Calculated longitudinal speed of sound, lattice parameter a and elastic constant C12 for crystals with the Heusler structure

Using UPET with PET-MAD-S 1.6, the longitudinal speed of sound, lattice parameter a and elastic constant C12 were calculated for 11 crystals with the Heusler structure. The table below shows what came out.

\begin{tabular}{lrrr}
\hline
crystal & longitudinal speed of sound (km/s) & a (Å) & C12 (GPa) \\
\hline
Al2NiRu & 6.84 & 5.8426 & 129 \\
AlRu2Mo & 5.93 & 6.0974 & 168 \\
LaCdHg2 & 2.85 & 7.3447 & 54 \\
PaInRu2 & 4.22 & 6.6106 & 134 \\
IrWGe2 & 4.48 & 6.1489 & 159 \\
LaTlHg2 & 2.31 & 7.4734 & 49 \\
NbAlRu2 & 6.29 & 6.1581 & 125 \\
Sr2AuP & 3.66 & 7.5002 & 15 \\
Sc2ZnPd & 4.85 & 6.6121 & 71 \\
TiAlRu2 & 6.22 & 6.0539 & 122 \\
TiNbRu2 & 5.57 & 6.2633 & 98 \\
\hline
\end{tabular}

As a rule, crystals with a higher elastic constant C12 have a smaller lattice parameter a, though the rule does not hold in every case. One exception is given by PaInRu2 and TiAlRu2, with values of elastic constant C12 of 134 GPa and 122 GPa and values of lattice parameter a of 6.6106 Å and 6.0539 Å. Here the crystal with the higher elastic constant C12, PaInRu2, has the larger lattice parameter a. The crystal with the highest elastic constant C12 is AlRu2Mo (168 GPa), and the one with the lowest elastic constant C12 is Sr2AuP (15 GPa).